# Gallium-doped crystals that contain selenium: distance to the site's neighbours and substitution energy

For 7 gallium-doped crystals that contain selenium, we calculated the distance to the site's neighbours and substitution energy with PBE as implemented in GPAW 26.7.0.

| crystal | crystal structure | defect | mean distance to neighbours (Å) | substitution energy (eV) |
|---|---|---|---|---|
| Zn6SeS5 | P3m1 | Ga-doped, cell of 36 atoms | 2.505 | 1.511 |
| MgZnSe2 | P-4m2 | Ga-doped, cell of 32 atoms | 2.619 | 2.287 |
| ZnCdTeSe | P3m1 | Ga-doped, cell of 32 atoms | 2.679 | 0.845 |
| Zn5Te3Se2 | R3m | Ga-doped, cell of 30 atoms | 2.725 | 0.983 |
| Cd3Se2S | P-3m1 | Ga-doped, cell of 24 atoms | 2.758 | −0.022 |
| ZnCd3Te3Se | R3m | Ga-doped, cell of 32 atoms | 2.764 | 0.775 |
| Ge2SnTe2Se | P3m1 | Ga-doped, cell of 24 atoms | 2.930 | −0.109 |

Across the table, the substitution energy spans from −0.109 eV for Ga-doped Ge2SnTe2Se up to 2.287 eV for Ga-doped MgZnSe2. Crystals with a larger distance to the site's neighbours tend to have a lower substitution energy. The tendency does not hold for Ga-doped MgZnSe2 and Ga-doped Zn6SeS5. Although Ga-doped MgZnSe2 has a larger distance to the site's neighbours, 2.619 Å compared with 2.505 Å, its substitution energy of 2.287 eV is higher than the 1.511 eV of Ga-doped Zn6SeS5. The defects carry no charge. Their energies are referenced to the pure elements, with which atoms are exchanged.